We calculated maximum gap near the Fermi level and change in volume per atom for 6 fluorine-doped crystals that contain oxygen. All values come from PBEsol calculations carried out in VASP 6.6.1.

```
crystal  crystal structure                     defect  max. gap near the Fermi level (eV)  change in volume (%)
MnP2O6               P-31m  F-doped, cell of 27 atoms                                1.75                 2.219
LiAsO3                 R-3  F-doped, cell of 40 atoms                                2.31                 1.980
Zr3HfO8               Pmm2  F-doped, cell of 24 atoms                                3.31                 1.774
MgZn5O6               P31m  F-doped, cell of 36 atoms                                1.04                 1.706
SrHfO3              I4/mcm  F-doped, cell of 30 atoms                                4.17                 0.843
HfO2              P4_2/nmc  F-doped, cell of 24 atoms                                4.40                 0.328
```

Of all the entries, F-doped MnP2O6 reaches the largest change in volume per atom and F-doped HfO2 the smallest, with 2.219 % and 0.328 % respectively. As a rule, though not without exceptions, the change in volume per atom is smaller for crystals whose maximum gap near the Fermi level is larger. The comparison of F-doped LiAsO3 with F-doped MgZn5O6 runs against the tendency: the maximum gap near the Fermi level of F-doped LiAsO3 is larger (2.31 eV against 1.04 eV), whereas its change in volume per atom is larger (1.980 % against 1.706 %).